Summary: maximum shift of a host atom and outward shift of the neighbours of point defects in crystals that contain indium

I calculated the maximum shift of a host atom and outward shift of the neighbours of 12 point defects in crystals that contain indium with PET-OMat-S, using UPET 0.3.1, and the values are collected below.

| crystal | crystal structure | defect | max. shift of a host atom (Å) | mean outward shift of neighbours (Å) |
|---|---|---|---|---|
| AlIn2As3 | I-4m2 | Al-on-In antisite, cell of 30 atoms | 0.15 | −0.149 |
| AlGa4InP6 | Cm | Ga-on-P antisite (site 2 of 6), cell of 24 atoms | 0.16 | 0.091 |
| AlGaInAs3 | Cm | As vacancy (next to 2 Al, 1 Ga and 1 In), cell of 35 atoms | 0.70 | −0.083 |
| GaInAsP | R3m | In vacancy, cell of 27 atoms | 0.57 | −0.444 |
| Ga3In2Sb5 | R3m | Ga-on-Sb antisite (site 1 of 5), cell of 30 atoms | 0.18 | −0.147 |
| Ga2InAs3 | P3m1 | As vacancy (next to 1 Ga and 3 In), cell of 23 atoms | 0.36 | −0.185 |
| InAlN2 | I-42d | Al vacancy, cell of 31 atoms | 0.32 | 0.318 |
| AlInSn2O6 | R3 | In vacancy, cell of 39 atoms | 0.77 | 0.125 |
| LiIn2Ru | Heusler | Li vacancy, cell of 31 atoms | 0.12 | −0.117 |
| GaIn2BiO6 | R3 | Bi-on-In antisite (site 1 of 2), cell of 30 atoms | 0.22 | 0.120 |
| GaInAs2 | Cm | As vacancy (site 3 of 6), cell of 23 atoms | 0.51 | −0.014 |
| Ga2InN3 | I-4m2 | Ga vacancy, +2% biaxial strain in the (001) plane, cell of 29 atoms | 0.32 | 0.301 |

In this table I see no clear relation between the maximum shift of a host atom and the outward shift of the neighbours. The maximum shift of a host atom ranges from 0.12 Å for the Li vacancy in LiIn2Ru to 0.77 Å for the In vacancy in AlInSn2O6.